The table below lists the density and Young's modulus of 15 crystals that contain magnesium, all calculated with PET-OMat-S in UPET 0.3.1.

\begin{tabular}{lrrr}
\hline
crystal & structure & density (g/cm³) & Young's modulus (GPa) \\
\hline
MgTa11Si8 & P4/m & 11.69 & 268 \\
Mg2TeSe & P-6m2 & 4.44 & 61 \\
Ca2MgCdI2N2 & Cmm2 & 3.88 & 30 \\
MgGaInSnN4 & Pm & 5.66 & 175 \\
MgIn2Sn & Cmmm & 5.98 & 24 \\
Mg3PbSe2S2 & Cmmm & 4.75 & 83 \\
MgZnCd2Te4 & P222\_1 & 5.03 & 39 \\
MgZnO2 & P-4m2 & 4.10 & 121 \\
Mg6AuSb & Amm2 & 4.35 & 40 \\
MgZnTeSe & Cc & 4.32 & 49 \\
Ba2Mg4Pb3Sb & P-4m2 & 5.97 & 45 \\
Li2Mg2BiAs & P2\_1/m & 4.69 & 65 \\
Li3Mg5 & P3m1 & 1.37 & 36 \\
MgCu2SiS4 & Pmn2\_1 & 3.37 & 79 \\
Mg5Se2S3 & Cm & 2.54 & 47 \\
\hline
\end{tabular}

The Young's modulus is highest for MgTa11Si8, at 268 GPa, and lowest for MgIn2Sn, at 24 GPa. Comparing the density with the Young's modulus row by row, no consistent pattern shows up.